# Calculated Young's modulus, maximum zone-centre phonon frequency without LO shift and bulk modulus for crystals of space group Imm2

This memo reports Young's modulus, maximum zone-centre phonon frequency without LO shift and bulk modulus for 15 crystals of space group Imm2. All values come from PET-OMat-S calculations in UPET 0.3.1.

| crystal | Young's modulus (GPa) | max. phonon at Γ, no LO shift (cm⁻¹) | bulk modulus (GPa) |
|---|---|---|---|
| NbSi2Ge2C | 97 | 784.2 | 100 |
| Mg7SeS6 | 50 | 393.7 | 53 |
| TiTaN2 | 494 | 595.4 | 298 |
| In3SbP2 | 67 | 300.3 | 49 |
| CdHg2S3 | 47 | 267.8 | 50 |
| GaIn4P5 | 85 | 337.9 | 61 |
| MoSi2C3 | 202 | 743.5 | 198 |
| Ga2In3Sb3As2 | 60 | 212.1 | 43 |
| ZnCd2Hg2S5 | 50 | 275.8 | 54 |
| AlGa4SbAs4 | 89 | 357.5 | 57 |
| AlGa2P3 | 121 | 425.4 | 77 |
| Ge5SnPb4 | 55 | 196.1 | 38 |
| HfNb2CN2 | 348 | 637.8 | 270 |
| Al7Sb4P3 | 84 | 404.9 | 60 |
| Al7As6P | 102 | 419.8 | 69 |

A higher bulk modulus usually goes with a higher maximum zone-centre phonon frequency without LO shift in this set. Compare TiTaN2 and NbSi2Ge2C. The bulk modulus of TiTaN2 is higher, 298 GPa against 100 GPa, yet its maximum zone-centre phonon frequency without LO shift of 595.4 cm⁻¹ is lower than the 784.2 cm⁻¹ of NbSi2Ge2C. The mean maximum zone-centre phonon frequency without LO shift is 721.8 cm⁻¹ over the 3 crystals that contain carbon and 348.9 cm⁻¹ over the others.